## Elastic constant C44, volume per atom and longitudinal speed of sound calculated for elemental crystals

Using LAMMPS with MEAM, we computed the elastic constant C44, volume per atom and longitudinal speed of sound of 20 elemental crystals, and the table reports the results.

| crystal | structure | C44 (GPa) | volume per atom (Å³) | longitudinal speed of sound (km/s) |
|---|---|---|---|---|
| Li | hcp | 3.9 | 21.258 | 6.20 |
| Li | R-3m | 4.2 | 21.252 | 6.18 |
| Zr | P6/mmm | 11.9 | 23.381 | 4.44 |
| Mg | hcp | 17.1 | 23.174 | 5.98 |
| Y | hcp | 21.7 | 33.173 | 4.13 |
| Mg | fcc | 25.0 | 23.198 | 5.93 |
| Al | hcp | 26.8 | 16.658 | 6.71 |
| Al | fcc | 31.6 | 16.542 | 6.62 |
| Pd | P6_3/mmc | 41.6 | 14.718 | 4.69 |
| Si | P6_3/mmc | 58.4 | 20.089 | 9.66 |
| Pt | hcp | 67.0 | 15.049 | 4.25 |
| Pd | fcc | 71.5 | 14.706 | 4.67 |
| Ni | hcp | 75.1 | 10.935 | 5.85 |
| Pt | fcc | 77.8 | 15.029 | 4.19 |
| Si | diamond | 79.2 | 19.981 | 8.92 |
| Co | Fd-3m | 98.9 | 11.489 | 5.93 |
| Fe | bcc | 121.5 | 11.742 | 6.05 |
| Co | bcc | 140.7 | 11.068 | 5.85 |
| C | P6_3/mmc | 220.3 | 5.628 | 15.42 |
| C | diamond | 458.2 | 5.623 | 15.33 |

For these crystals, knowing the elastic constant C44 says little about the longitudinal speed of sound. Pt (fcc) and Si (diamond) have nearly the same elastic constant C44, 77.8 GPa and 79.2 GPa, but clearly different longitudinal speeds of sound, 4.19 km/s and 8.92 km/s. Among these crystals, C (P6_3/mmc) has the highest longitudinal speed of sound, 15.42 km/s, and Y the lowest, 4.13 km/s.